Crystals of space group P2_1/m compared by shear modulus, bulk modulus and minimum optical phonon frequency

The table covers 18 crystals of space group P2_1/m. For each one it lists the shear modulus, bulk modulus and minimum optical phonon frequency, as calculated in SevenNet 0.13.0 with SevenNet-l3i5.

\begin{tabular}{lrrr}
\hline
crystal & shear modulus (GPa) & bulk modulus (GPa) & min. optical phonon at Γ (cm⁻¹) \\
\hline
MnCoB2 & 109.10 & 265.2 & 178.8 \\
MoTeO6 & 101.60 & 141.4 & -132.5 \\
TaNb3N4 & 97.92 & 279.7 & 43.8 \\
CoNiB2 & 87.36 & 296.2 & 155.9 \\
Nb2NiPtSi2 & 68.33 & 203.1 & 74.1 \\
VCo2PtSi2 & 59.56 & 204.7 & 67.4 \\
VCo2PdSi2 & 59.50 & 190.0 & 102.2 \\
Hf2NiPtSi2 & 59.04 & 179.4 & 63.6 \\
SiGeSnN4 & 55.52 & 160.8 & 76.7 \\
CoPtSi2 & 50.37 & 176.8 & 73.5 \\
CoNiSiGe & 43.37 & 168.1 & 112.8 \\
ZrGeO4 & 42.94 & 89.3 & 73.3 \\
GeSn2N4 & 40.37 & 121.9 & 63.1 \\
MgMnCo2Ag2 & 35.43 & 103.7 & 59.7 \\
PtIrSi2 & 34.24 & 177.9 & 22.2 \\
NiPdSi2 & 33.71 & 156.3 & 93.5 \\
In2NiPd & 21.55 & 103.3 & 64.6 \\
BaCNClO & 13.61 & 29.5 & 50.0 \\
\hline
\end{tabular}

- The shear modulus runs from 13.61 GPa for BaCNClO up to 109.10 GPa for MnCoB2.
- You will see that bulk modulus and shear modulus tend to rise together: where the bulk modulus is higher, the shear modulus is mostly higher as well.
- The tendency does not hold everywhere. Take Hf2NiPtSi2 and MoTeO6: Hf2NiPtSi2 has the higher bulk modulus, 179.4 GPa against 141.4 GPa, but its shear modulus of 59.04 GPa is lower than the 101.60 GPa of MoTeO6.

Read the negative entries in this phonon table as imaginary frequencies. Where one appears, the structure as given is not stable.